### Computed electron affinity, band gap and ionisation energy across single layers

Calculations with LAK in VASP 6.6.1 gave the electron affinity, band gap and ionisation energy shown here. The set covers 11 single layers. The crystal structures were relaxed beforehand with PBE.

\begin{tabular}{lrrr}
\hline
crystal & electron affinity (eV) & band gap (eV) & ionisation energy (eV) \\
\hline
MgSnBr6 & 5.0 & 2.773 & 7.77 \\
BiSbSeS2 & 4.8 & 1.112 & 5.95 \\
InS & 4.3 & 2.384 & 6.73 \\
InSe & 4.2 & 2.067 & 6.28 \\
InTe & 3.7 & 1.903 & 5.62 \\
GeSe & 3.1 & 1.391 & 4.51 \\
AlN & 2.3 & 3.209 & 5.52 \\
Al3BN4 & 2.3 & 3.291 & 5.55 \\
AlBN2 & 1.9 & 3.682 & 5.54 \\
AlB3N4 & 1.4 & 4.418 & 5.81 \\
BN & 1.0 & 5.063 & 6.05 \\
\hline
\end{tabular}

A larger electron affinity usually goes with a smaller band gap in this table. The trend fails for MgSnBr6 against GeSe. Electron affinity: 5.0 eV and 3.1 eV. Band gap: 2.773 eV and 1.391 eV. The band gap of MgSnBr6 is larger despite the larger electron affinity. The electron affinity is largest for MgSnBr6 and smallest for BN. The two values are 5.0 eV and 1.0 eV.